Using MACE 0.3.16 with MACE-MPA-0, I obtained the elastic constant C12, shear modulus, elastic constant C13 and elastic constant C44 of 9 crystals of three elements, listed in the table below.

| crystal | C12 (GPa) | shear modulus (GPa) | C13 (GPa) | C44 (GPa) |
|---|---|---|---|---|
| CeB5C (P4mm) | 113.00 | 104 | 85 | 81 |
| Fe3GeSn (R3m) | 84.53 | 43 | 32 | 38 |
| LuYO3 (P-3m1) | 147.53 | 53 | 108 | 87 |
| La2Ga8Co (P4/mmm) | 30.92 | 45 | 37 | 45 |
| Co7Ag2Sn3 (P3m1) | 110.41 | 20 | 84 | 22 |
| TiSi5N8 (R-3m) | 143.58 | 215 | 135 | 204 |
| Zr3Sn3N8 (R3) | 79.66 | 24 | 69 | 23 |
| GdScSi4 (I-4m2) | 65.94 | 22 | 74 | 11 |
| HfTaN (P4/nmm) | 178.79 | 62 | 148 | 56 |

The elastic constant C44 and the shear modulus mostly rise together in this table: a higher elastic constant C44 usually goes with a higher shear modulus. For LuYO3 and CeB5C, the trend is reversed: LuYO3 has the higher elastic constant C44 of the two (87 GPa and 81 GPa), but the shear modulus of LuYO3 (53 GPa) is lower than that of CeB5C (104 GPa). I find a mean shear modulus of 29 GPa for the 3 crystals that contain tin, and 84 GPa for the rest.